We report the Poisson's ratio, formation energy, shear modulus and minimum optical phonon frequency of 7 crystals of space group Pa-3. The values were obtained from PBEsol calculations in VASP 6.6.1.

| crystal | Poisson's ratio | formation energy (eV/atom) | shear modulus (GPa) | min. optical phonon at Γ (cm⁻¹) |
|---|---|---|---|---|
| AuSb2 | 0.3519 | -0.1003 | 28.70 | 39.93 |
| PtBi2 | 0.3573 | -0.2433 | 30.11 | 41.74 |
| PdSe2 | 0.3845 | -0.3004 | 24.50 | 62.32 |
| PtSb2 | 0.2827 | -0.5049 | 61.69 | 74.01 |
| SnO2 | 0.2865 | -1.6953 | 105.33 | 93.42 |
| CuS2 | 0.3108 | -0.1949 | 40.59 | 101.41 |
| CoSe2 | 0.2405 | -0.3774 | 81.34 | 102.99 |

In most cases, the crystals with the higher minimum optical phonon frequency have the lower Poisson's ratio. The tendency does not hold for PdSe2 and AuSb2. Although PdSe2 has a higher minimum optical phonon frequency, 62.32 cm⁻¹ compared with 39.93 cm⁻¹, its Poisson's ratio of 0.3845 is higher than the 0.3519 of AuSb2. CoSe2 shows the highest minimum optical phonon frequency, 102.99 cm⁻¹. At the other end, AuSb2 has the lowest minimum optical phonon frequency, 39.93 cm⁻¹.